**Mean nearest-neighbour distance and density for a set of crystals that contain germanium**

The table lists the mean nearest-neighbour distance and density of 6 crystals that contain germanium, calculated with revPBE in SIESTA 5.4.2. The mean atomic mass is not a calculated result but follows from the formula.

```
crystal	mean atomic mass (u)	mean nearest-neighbour distance (Å)	density (g/cm³)
NiPtSiGe (Pmn2_1)	88.6	2.410	9.8
Ba2CdGeO5 (Pmm2)	60.0	2.162	5.6
Ge3TeSeS (Imm2)	76.1	2.696	5.0
SiGe4Sn3 (P-43m)	84.3	2.593	4.8
SiGeO4 (Cc)	27.5	1.673	2.9
Si2GeO6 (C222)	25.0	1.649	2.8
```

In most cases, the crystals with the higher density also have the higher mean atomic mass. One exception is Ba2CdGeO5. Its density is higher than that of SiGe4Sn3, 5.6 g/cm³ against 4.8 g/cm³, but its mean atomic mass is lower, 60.0 u against 84.3 u. The lower density of SiGe4Sn3 compared with Ba2CdGeO5 comes from its volume per atom, 29.0 Å³ against 17.9 Å³. This more than offsets its heavier atoms.